## Computed effective electron mass, mean nearest-neighbour distance and band gap for crystals that contain fluorine

I calculated the effective electron mass, mean nearest-neighbour distance and band gap of 17 crystals that contain fluorine with WC, using SIESTA 5.4.2, and collect the results in the table below.

```
crystal,structure,electron mass (mₑ),mean nearest-neighbour distance (Å),band gap (eV)
Na2YTe2F,Cmmm,0.32,2.71,0.81
Ba3CaCl4F4,I4mm,0.62,2.67,5.58
BaF2,fluorite,0.48,2.66,6.95
BaCa3Cl4F4,I4mm,0.68,2.58,5.63
CaClF,P4/nmm,0.70,2.54,5.71
Ca2Cl3F,Pmn2_1,0.95,2.54,4.74
K4LiF5,R-3m,0.56,2.53,6.18
Ca4Cl5F3,Pm,1.12,2.48,4.82
CsCdF3,cubic perovskite,0.39,2.40,3.30
CaF2,fluorite,0.54,2.35,7.29
Rb2KScF6,Fm-3m,0.52,2.29,6.64
SrHfO2F2,R3m,1.75,2.17,4.61
TaTlF8,Amm2,0.43,2.00,1.40
LiLuF4,I4_1/a,0.55,1.96,7.37
Ga4N3F3,Cm,0.16,1.96,0.54
Al2InF9,P-3m1,0.63,1.84,5.03
GaH3NF3,Aem2,0.56,1.47,5.30
```

I find the largest mean nearest-neighbour distance for Na2YTe2F (2.71 Å) and the smallest mean nearest-neighbour distance for GaH3NF3 (1.47 Å). Across this set, the effective electron mass does not follow the mean nearest-neighbour distance in any clear way. Measured band gaps are usually larger than those calculated with WC. I note that such calculations cannot tell whether each of these crystals can actually be made, and some exist only as hypothetical structures.